**Shear modulus, transverse speed of sound and net spin moment per atom for a set of crystals with the Heusler structure**

For 10 crystals with the Heusler structure, shear modulus, transverse speed of sound and net spin moment per atom were calculated with PBEsol using the unnamed code. The results are given below.

```
crystal  shear modulus (GPa)  transverse speed of sound (km/s)  net moment per atom (μB)
MnCo2Sb                   77                             2.863                       1.5
FeCo2Ge                   70                             2.784                       1.4
MnCo2Ge                  104                             3.393                       1.2
TiMnRh2                   83                             2.995                       1.2
TaFeRu2                  110                             2.932                       1.1
FeRu2Pb                   75                             2.432                       1.1
MnFe2Ge                   63                             2.647                       0.8
TiAl2Pt                   59                             2.653                       0.5
HfVMn2                    76                             2.667                       0.1
AlFe2Sn                   97                             3.430                       0.1
```

AlFe2Sn has the highest transverse speed of sound, at 3.430 km/s. FeRu2Pb has the lowest, at 2.432 km/s. Where the transverse speed of sound is higher, the shear modulus is usually higher too. The tendency does not hold for TiAl2Pt compared with FeRu2Pb. With transverse speed of sound values of 2.653 km/s and 2.432 km/s, their shear moduli are 59 GPa and 75 GPa, so the shear modulus of TiAl2Pt is lower.